Below are the outward shift of the neighbours, density of states near the Fermi level and maximum shift of a host atom of 7 point defects in crystals that contain nitrogen. They were calculated, not measured. The method was PBE, and the program was VASP.

```
crystal,crystal structure,defect,mean outward shift of neighbours (Å),DOS within 0.4 eV of the Fermi level (states/eV per atom),max. shift of a host atom (Å)
In4P3N,P-43m,"P-on-In antisite, cell of 32 atoms",-0.05,0.07,0.334
ZrNbN2,P-3m1,"Zr vacancy, cell of 31 atoms",0.06,0.34,0.071
HfMoCN,P3m1,"C vacancy, cell of 35 atoms",0.01,0.40,0.144
WMoN2,P-6m2,"W vacancy, +1% biaxial strain in the (0001) plane, cell of 35 atoms",0.08,0.48,0.144
NbCrN,P4/nmm,"Cr vacancy, cell of 23 atoms",0.05,0.50,0.046
HfTiN,Cmmm,"Ti-on-Hf antisite, cell of 24 atoms",-0.05,0.51,0.067
Nb4C3N,Fmm2,"N-on-C antisite (site 1 of 2), cell of 24 atoms",0.01,0.61,0.014
```

The P-on-In antisite in In4P3N has the largest maximum shift of a host atom of the table, 0.334 Å. The N-on-C antisite in Nb4C3N has the smallest, 0.014 Å. The table shows a tendency. A larger maximum shift of a host atom usually comes with a lower density of states near the Fermi level. Compare the W vacancy in WMoN2 with the Zr vacancy in ZrNbN2. The W vacancy in WMoN2 has the larger maximum shift of a host atom of the two, 0.144 Å against 0.071 Å. Its density of states near the Fermi level is still higher, 0.48 states/eV per atom against 0.34 states/eV per atom. This pair is an exception.